**Results for crystals of space group P-4m2 that contain oxygen: band gaps**

Listed here are the band gaps of 13 crystals of space group P-4m2 that contain oxygen, as obtained from HSE06@PBE calculations run in GPAW. We took the crystal structures from an earlier relaxation with PBEsol. One column, the mean atomic mass, comes from the formula rather than from the calculations.

| crystal | mean atomic mass (u) | band gap (eV) |
|---|---|---|
| ZrHf3O8 | 62.9 | 6.4 |
| Zr3HfO8 | 48.3 | 6.2 |
| Hf2GeSnO8 | 56.4 | 5.7 |
| TaInO4 | 60.0 | 4.6 |
| LuTaO4 | 70.0 | 4.5 |
| Hf3SnO8 | 65.2 | 4.2 |
| GeSn3O8 | 46.4 | 3.7 |
| LaNbO4 | 49.3 | 3.4 |
| ZrSO | 46.4 | 2.9 |
| HfGeO4 | 52.5 | 2.6 |
| ZrGeO4 | 38.0 | 2.5 |
| GeSnO4 | 42.6 | 2.3 |
| Zn2SO | 44.7 | 1.8 |

The band gap ranges from 1.8 eV for Zn2SO to 6.4 eV for ZrHf3O8. On the whole, a higher mean atomic mass goes together with a larger band gap in this table. The tendency does not hold for Hf3SnO8 and Zr3HfO8. With 65.2 u against 48.3 u, Hf3SnO8 has the higher mean atomic mass, but with 4.2 eV against 6.2 eV, its band gap is smaller.